### Films that contain platinum compared by work function and density of states near the Fermi level

We calculated the work function and density of states near the Fermi level of 9 films that contain platinum with PBEsol. The calculations used CP2K. The table gives the results. All geometries had been optimized with r2SCAN before this work.

| crystal | crystal structure | film | work function (eV) | DOS within 0.2 eV of the Fermi level (states/eV per atom) |
|---|---|---|---|---|
| YPt2Ge2(110) | P4/nmm | 8.4 Å | 4.3 | 0.388 |
| Pd5PtSi3(010) | Amm2 | 22.2 Å | 4.8 | 0.215 |
| InPt3(111) | Cu3Au type | 6.9 Å | 5.1 | 0.975 |
| MgPd2Pt5(100) | I4/mmm | 9.7 Å | 5.4 | 1.193 |
| Al3NiPtRh(110) | P4mm | 8.3 Å | 5.0 | 0.480 |
| PdPtSiGe(100) | Pmn2_1 | 5.4 Å | 4.6 | 0.476 |
| Pd2Pt7(0001) | P-31m | 13.5 Å | 5.9 | 2.126 |
| Al3NiCuPt(110) | P4mm | 8.4 Å | 4.8 | 0.339 |
| Al3NiPt(11-20) | P3m1 | 4.1 Å | 4.7 | 0.647 |

The largest work function in the table belongs to Pd2Pt7(0001) (5.9 eV). The smallest work function belongs to YPt2Ge2(110) (4.3 eV). In most cases, a larger work function goes with a higher density of states near the Fermi level. Pd5PtSi3(010) and PdPtSiGe(100) go against this trend. The work function of Pd5PtSi3(010) is larger (4.8 eV against 4.6 eV). Yet its density of states near the Fermi level is lower: 0.215 states/eV per atom against 0.476 states/eV per atom.